## Table of density and volume per atom for crystals that contain copper

The 10 crystals that contain copper below are listed with their density and volume per atom, computed by BLYP in VASP. The mean atomic mass is fixed by the formula and does not depend on the calculations.

```
crystal   structure  density (g/cm³)  mean atomic mass (u)  volume per atom (Å³)
CuPt         P4/nmm             14.5                 129.3                  14.8
Ta3Cu        I4/mmm             14.2                 151.6                  17.7
Cu3Au    Cu3Au type             11.1                  96.9                  14.5
ZnCu      CsCl type              7.7                  64.5                  13.8
NbCu      rock salt              7.4                  78.2                  17.6
Cu3O2        I4/mmm              5.7                  44.5                  13.0
CuO            C2/c              5.6                  39.8                  11.7
CuO        P4_2/mmc              5.6                  39.8                  11.7
CuO        wurtzite              5.5                  39.8                  12.1
Al2Cu        P4/mmm              3.8                  39.2                  17.2
```

Of the crystals listed, CuPt has the highest density (14.5 g/cm³) and Al2Cu the lowest (3.8 g/cm³). Crystals with a higher mean atomic mass tend to have a higher density.

An exception is Ta3Cu: its mean atomic mass is higher than that of CuPt (151.6 u against 129.3 u), yet its density is lower (14.2 g/cm³ against 14.5 g/cm³). Relation used: density = mean atomic mass / volume per atom. Units: u and Å³. Conversion to g/cm³: multiply by 1.6605. Within the table, the 4 crystals that contain oxygen show a mean density of 5.6 g/cm³, compared with 9.8 g/cm³ for those that do not.